Calculated gap between filled and empty levels and maximum atomic spin moment of point defects in crystals that contain silicon

This table contains calculated gap between filled and empty levels and maximum atomic spin moment for 6 point defects in crystals that contain silicon. Method: revTPSS. Program: VASP. Lattice parameters and atomic positions come from an earlier relaxation with PBEsol.

\begin{tabular}{lrrrr}
\hline
crystal & crystal structure & defect & gap between filled and empty levels (eV) & max. spin moment of an atom (μB) \\
\hline
Si3N4 & P6\_3/m & 12.5\% C & 0.30 & 0.35 \\
HfSiO4 & I4\_1/amd & Nb-doped, cell of 36 atoms & 1.08 & 0.88 \\
Si2GeN4 & Pm & Sb-doped, cell of 28 atoms & 0.06 & 0.19 \\
Si2GeO6 & C2 & Ge vacancy, cell of 35 atoms & 0.38 & 0.74 \\
SiC & wurtzite & H interstitial, cell of 49 atoms & 0.52 & 0.26 \\
SiGeO4 & P-42\_1m & 12.5\% N & 0.69 & 0.56 \\
\hline
\end{tabular}

A larger gap between filled and empty levels mostly goes with a larger maximum atomic spin moment in this set. Against the trend, the H interstitial in SiC, although its gap between filled and empty levels (0.52 eV) is larger than that of Si3N4 with 12.5% C (0.30 eV), has a maximum atomic spin moment of 0.26 μB, which is smaller than the 0.35 μB of Si3N4 with 12.5% C. Mean gap between filled and empty levels: 0.72 eV for the 3 crystals that contain oxygen, 0.29 eV for the rest. Of all entries, Nb-doped HfSiO4 has the largest gap between filled and empty levels, 1.08 eV, and Sb-doped Si2GeN4 the smallest gap between filled and empty levels, 0.06 eV.